Worked example with crystals of three elements and their net spin moment per atom and volume per atom

Each row of the table below is one of 15 crystals of three elements. The columns give the net spin moment per atom and volume per atom, which we calculated with r2SCAN in VASP 6.6.1.

```
crystal	net moment per atom (μB)	volume per atom (Å³)
CrHO2 (Cmcm)	0.8	8.415
VAlO3 (cubic perovskite)	0.4	9.284
Fe2CoSi (F-43m)	1.3	10.781
TiFe2O4 (spinel)	1.1	10.784
CaRhO3 (Cmcm)	0.2	11.149
Fe4Co5Ni (P4/mmm)	2.1	11.251
NaNiF3 (cubic perovskite)	0.0	12.058
IrWO5 (Amm2)	0.0	13.159
CoCu2Ag2 (R3m)	0.4	13.925
MnPt2Sb (Heusler)	1.1	17.029
FeGePb (Ima2)	0.9	18.909
FeGePb (P4_2/mcm)	0.9	19.011
Nb4VSe8 (P6_3/mmc)	0.1	20.760
Rb2Co3S4 (Fmmm)	0.3	22.029
Cs2MnS2 (Ibam)	1.0	33.462
```

Two crystals with nearly equal volume per atom were CaRhO3 and Fe4Co5Ni (11.149 Å³ and 11.251 Å³). Even so, the net spin moment per atom of CaRhO3 was 0.2 μB and that of Fe4Co5Ni was 2.1 μB. In this set of crystals, the volume per atom told us little about the net spin moment per atom. We saw no clear pattern between them.